**Exercise: mean nearest-neighbour distance, Young's modulus, transverse speed of sound and density of crystals that contain silver**

The table lists 16 crystals that contain silver together with their mean nearest-neighbour distance, Young's modulus, transverse speed of sound and density. All values were calculated with PBEsol in Quantum ESPRESSO 7.5.

| crystal | structure | mean nearest-neighbour distance (Å) | Young's modulus (GPa) | transverse speed of sound (km/s) | density (g/cm³) |
|---|---|---|---|---|---|
| AlAgO2 | I-42d | 1.917 | 42.0 | 1.62 | 5.5 |
| Sc4Cu3Ag | Im-3m | 2.818 | 106.2 | 2.64 | 5.8 |
| Li2Ag2BrCl3 | R3m | 2.635 | 30.9 | 1.58 | 4.5 |
| KAg3Br4 | Pm-3m | 2.929 | 29.6 | 1.39 | 5.6 |
| NaAg2 | cubic Laves | 2.938 | 72.5 | 2.07 | 6.5 |
| YSc3Ag4 | Im-3m | 2.975 | 86.6 | 2.20 | 6.7 |
| Li3AgCl4 | Pm-3m | 2.623 | 44.3 | 2.32 | 3.1 |
| RbAg3Br4 | Pm-3m | 2.982 | 27.8 | 1.33 | 5.7 |
| AgPt | P4/mmm | 2.747 | 139.5 | 1.78 | 16.0 |
| Rb3AgCl4 | Pm-3m | 3.140 | 24.1 | 1.65 | 3.4 |
| Al3Ag | P-6m2 | 2.804 | 94.3 | 2.72 | 4.8 |
| Ag2S | antifluorite | 2.638 | 29.8 | 1.19 | 7.3 |
| TaCo2Ag | P4/mmm | 2.592 | 284.4 | 2.92 | 12.9 |
| Li2AlAg | F-43m | 2.696 | 79.1 | 2.75 | 4.1 |
| KAg3Cl4 | Pm-3m | 2.806 | 29.9 | 1.51 | 4.7 |
| AgIr3 | Cu3Au type | 2.743 | 314.4 | 2.47 | 19.5 |

A tendency appears when we sort by the Young's modulus. As the Young's modulus becomes higher, the transverse speed of sound mostly becomes higher. AgPt and Li2AlAg run against this tendency. Although AgPt has the higher Young's modulus (139.5 GPa, compared with 79.1 GPa for Li2AlAg), its transverse speed of sound of 1.78 km/s is lower than the 2.75 km/s of Li2AlAg.

Next, compare Ag2S with Rb3AgCl4. This comparison also goes against the tendency. The Young's modulus is 29.8 GPa for Ag2S and 24.1 GPa for Rb3AgCl4, so the Young's modulus of Ag2S is higher. The transverse speed of sound is 1.19 km/s for Ag2S and 1.65 km/s for Rb3AgCl4. Thus the transverse speed of sound of Ag2S is lower than that of Rb3AgCl4. Split the table into two groups. The 3 crystals that contain bromine have a mean transverse speed of sound of 1.43 km/s. The others have a mean of 2.14 km/s.